## Bulk modulus, mean nearest-neighbour distance and lattice thermal conductivity at 300 K of crystals of space group Cmc2_1

PBEsol calculations in VASP 6.6.1 supply the bulk modulus, mean nearest-neighbour distance and lattice thermal conductivity at 300 K for the 7 crystals of space group Cmc2_1 of this table.

<table>
<tr><th>crystal</th><th>bulk modulus (GPa)</th><th>mean nearest-neighbour distance (Å)</th><th>lattice thermal conductivity at 300 K (W/(m K))</th></tr>
<tr><td>Si2N2O</td><td>125.58</td><td>1.67</td><td>76.65</td></tr>
<tr><td>Al2O3</td><td>87.38</td><td>1.73</td><td>25.52</td></tr>
<tr><td>Si2P2O</td><td>35.42</td><td>1.89</td><td>23.83</td></tr>
<tr><td>Si2As2O</td><td>31.98</td><td>1.94</td><td>12.50</td></tr>
<tr><td>Al3PN2</td><td>151.47</td><td>1.98</td><td>55.30</td></tr>
<tr><td>Al3P2N</td><td>114.44</td><td>2.07</td><td>45.73</td></tr>
<tr><td>Mg2CdSeS2</td><td>55.77</td><td>2.48</td><td>5.85</td></tr>
</table>

At 151.47 GPa, the bulk modulus of Al3PN2 is the highest in the table. That of Si2As2O, at 31.98 GPa, is the lowest. As a rule, the lattice thermal conductivity at 300 K is higher where the bulk modulus is higher, with some exceptions. Al3PN2 runs against this: its bulk modulus is higher than that of Si2N2O (151.47 GPa against 125.58 GPa), yet its lattice thermal conductivity at 300 K is lower (55.30 W/(m K) against 76.65 W/(m K)).